Table of computed band gap, ionisation energy and electron affinity for single layers

The table lists the band gap, ionisation energy and electron affinity of 15 single layers. We calculate all values with HSE06 in VASP 6.6.1. All calculations use structures that we first relax with r2SCAN.

```
crystal      band gap (eV)  ionisation energy (eV)  electron affinity (eV)
CaMg4ZnCl12          6.499                     9.1                     2.6
BN                   5.608                     6.6                     1.0
SnO2                 4.381                     9.6                     5.2
CrPS4                2.384                     6.6                     4.3
GaTe                 2.221                     5.7                     3.5
B2AsN                2.159                     5.8                     3.6
Zr3TiS8              1.639                     6.9                     5.2
Zr2Se3S              1.411                     6.3                     4.9
HfTiS4               1.332                     6.7                     5.3
ZrHfSn2Se8           1.315                     6.4                     5.1
CdBi2Te4             1.254                     5.6                     4.4
Bi5SbTe9             1.213                     5.6                     4.4
In2Ge2S5             1.141                     6.2                     5.0
TiS3                 1.117                     5.8                     4.7
HfTeS                0.587                     5.3                     4.7
```

With 6.499 eV, CaMg4ZnCl12 reaches the largest band gap of the set. HfTeS marks the other end with 0.587 eV. A larger band gap mostly goes with a higher ionisation energy in this set. GaTe and ZrHfSn2Se8 illustrate a departure: the band gap is 2.221 eV for GaTe and 1.315 eV for ZrHfSn2Se8, but the ionisation energy of GaTe (5.7 eV) is lower than that of ZrHfSn2Se8 (6.4 eV).